## A table of formation energy, minimum optical phonon frequency and mean nearest-neighbour distance for crystals that contain gold

Each row is one of 10 crystals that contain gold, with its formation energy, minimum optical phonon frequency and mean nearest-neighbour distance as calculated with PET-OMAD-S in UPET.

| crystal | formation energy (eV/atom) | min. optical phonon at Γ (cm⁻¹) | mean nearest-neighbour distance (Å) |
|---|---|---|---|
| InAuPdSb (P3m1) | −0.32 | 73.96 | 2.74 |
| Cs2InAuCl6 (P4/mmm) | −1.30 | 32.35 | 2.74 |
| Ca4Au2PbBi (R-3m) | −0.74 | 31.64 | 3.12 |
| AuPdSnSb (P3m1) | −0.33 | 66.09 | 2.75 |
| AuRhGe2 (Pmn2_1) | −0.28 | 57.60 | 2.48 |
| Nb3Au2TeS6 (P-62m) | −0.86 | −32.40 | 2.43 |
| In2Au2Te3S (C2) | −0.18 | 20.61 | 2.55 |
| CaAuSb (half-Heusler) | −0.83 | 105.70 | 2.90 |
| InAg3Au (R3m) | 0.02 | 42.99 | 2.86 |
| Cu2AgAu (P4/mmm) | 0.00 | 101.11 | 2.67 |

Here the minimum optical phonon frequency doesn't say much about the formation energy, and the two don't line up in any clear way. Of all the crystals here, InAg3Au gives the highest formation energy, 0.02 eV/atom, and Cs2InAuCl6 the lowest formation energy, −1.30 eV/atom.

So look at the table of phonon frequencies here. Whenever you see a negative number, read it as an imaginary frequency. That tells us the structure isn't stable in this form.